## Mean nearest-neighbour distance and density of crystals that contain mercury

Here you will find calculated values of the mean nearest-neighbour distance and density for 18 crystals that contain mercury. The calculations were done with SevenNet-l3i5+D3(BJ) in SevenNet 0.13.0.

```
crystal,mean nearest-neighbour distance (Å),density (g/cm³)
Mg7HgSe2S6 (Cm),2.4571,3.175
MgHgS2 (P3m1),2.4727,4.979
Mg5ZnHg4Te6S4 (Pm),2.6272,5.351
Mg3Zn2HgO6 (Cm),1.9969,5.360
ZnCd2HgS4 (Pm),2.4409,5.375
Zn2Cd5HgSe8 (P3m1),2.5901,5.787
MgZnHgTe3 (Imm2),2.7203,5.794
Cd3HgSe2S2 (P3m1),2.5870,5.797
Mg4HgO5 (Immm),2.0938,5.895
HgBr2 (Cmc2_1),2.5301,6.282
Zn3CdHg2Te6 (Cm),2.7024,6.469
Cd3Hg4Se3S4 (R3m),2.5816,6.557
Cd3Hg3Se5S (P3m1),2.6389,6.607
HgCdTe2 (P-4m2),2.8278,6.746
HgZnTe2 (R3m),2.7109,6.865
HgSbAsO6 (P312),1.9465,7.155
HgS (P6_3mc),2.5670,7.413
Hg7Se2S5 (I-4m2),2.5859,7.560
```

Knowing the mean nearest-neighbour distance of a crystal in this set does not tell you much about its density.